For 6 films with (10-10) faces that contain silicon, we calculated work function and density of states near the Fermi level with r2SCAN as implemented in the unnamed plane-wave code, and the results are collected below. For the structures, we relied on a prior relaxation with PBEsol.

| crystal | crystal structure | film | work function (eV) | DOS within 0.2 eV of the Fermi level (states/eV per atom) |
|---|---|---|---|---|
| Pd2Si(10-10) | P-62m | 16.8 Å | 4.719 | 0.21 |
| ZrReSi(10-10) | P-62m | 18.0 Å | 4.000 | 0.39 |
| ScCuSi(10-10) | P-62m | 5.5 Å | 3.308 | 0.43 |
| Co2PtSi6(10-10) | P-3m1 | 6.6 Å | 4.981 | 0.46 |
| TiReSi(10-10) | P-62m | 13.7 Å | 4.550 | 0.52 |
| Rh7Si2Pb5(10-10) | – | 11 Å, Si at the surface | 4.226 | 0.52 |

In this table, the density of states near the Fermi level and the work function show no clear relation to each other.